# Poisson's ratio and Debye temperature across crystals of four elements

For 10 crystals of four elements, Poisson's ratio and Debye temperature were calculated with SevenNet-l3i5 using SevenNet. The results are tabulated below.

```
crystal       structure  Poisson's ratio  elastic Debye temperature (K)
Al2CdGeO6            R3            0.298                         613.30
Sc3AlGa4O12          R3            0.323                         592.29
Ca2ZrTeO6          C2/m            0.305                         499.01
Ba2NbRuO6         Fm-3m            0.311                         450.84
HfFeNiSi2          Cccm            0.359                         371.96
Li4TiS3O         Cmc2_1            0.317                         361.22
TiCo2IrSi4           Pm            0.332                         354.90
Zn2Be2TeSe3        Pmm2            0.293                         288.10
Zn3Cd2Te3Se2         Cm            0.331                         190.24
GaCdSbSe            R3m            0.317                         185.68
```

Of the crystals listed, Al2CdGeO6 has the highest Debye temperature (613.30 K) and GaCdSbSe the lowest Debye temperature (185.68 K). The Debye temperature and the Poisson's ratio show no clear relation in this table. Averaged over the 3 crystals that contain selenium, the Debye temperature is 221.34 K. For the rest it is 463.36 K.